## A look at point defects in crystals that contain gallium through their distance to the site's neighbours and maximum gap near the Fermi level

What follows is a table of 15 point defects in crystals that contain gallium. For each, the distance to the site's neighbours and maximum gap near the Fermi level come from calculations with PBEsol, carried out in VASP.

| crystal | crystal structure | defect | mean distance to neighbours (Å) | max. gap near the Fermi level (eV) |
|---|---|---|---|---|
| AlGaB2N4 | Cm | In-doped, cell of 32 atoms | 2.01 | 3.24 |
| Al2GaSb3 | I-4m2 | Si-doped, cell of 30 atoms | 2.45 | 0.67 |
| Al2GaInN4 | Pm | Si-doped, cell of 32 atoms | 1.78 | 1.65 |
| AlGaAg2Se4 | I-4 | Ge-doped, cell of 32 atoms | 2.53 | 0.30 |
| ZnGaInTe4 | I-4 | Ag-doped, cell of 35 atoms | 2.74 | 0.89 |
| GaAlAs2 | R3m | Hg-doped, cell of 28 atoms | 2.59 | 0.73 |
| ZnGa2O4 | spinel | In-doped, cell of 28 atoms | 2.08 | 1.85 |
| Ga4In2AsP5 | Cm | Sn-doped, cell of 24 atoms | 2.54 | 0.61 |
| AlGaO3 | R32 | 8.33% F | 2.12 | 3.21 |
| GaBN2 | P3m1 | Sn-doped, cell of 48 atoms | 2.06 | 1.73 |
| ScGaO3 | R3c | Zn-doped, cell of 40 atoms | 2.10 | 3.49 |
| AlGa2InP4 | Cm | 25% Ge | 2.43 | 0.27 |
| GaAlN2 | P3m1 | 4.17% C | 1.95 | 2.07 |
| Al3Ga2As5 | R3m | Pb-doped, cell of 30 atoms | 2.75 | 0.46 |
| GaP | wurtzite | Ge-doped, cell of 36 atoms | 2.38 | 0.76 |

Crystals with a larger distance to the site's neighbours tend to have a smaller maximum gap near the Fermi level. Compare Ag-doped ZnGaInTe4 and AlGa2InP4 with 25% Ge: the distance to the site's neighbours is larger for Ag-doped ZnGaInTe4 (2.74 Å, against 2.43 Å), while the maximum gap near the Fermi level is larger (0.89 eV, against 0.27 eV).

In-doped ZnGa2O4 and Zn-doped ScGaO3 are a near match in distance to the site's neighbours (2.08 Å and 2.10 Å) but not in maximum gap near the Fermi level, which is 1.85 eV for In-doped ZnGa2O4 and 3.49 eV for Zn-doped ScGaO3. No crystal here exceeds Pb-doped Al3Ga2As5 in distance to the site's neighbours, which reaches 2.75 Å, and none falls below Si-doped Al2GaInN4, at 1.78 Å. The 4 crystals that contain nitrogen have a mean distance to the site's neighbours of 1.95 Å, while the rest average 2.43 Å.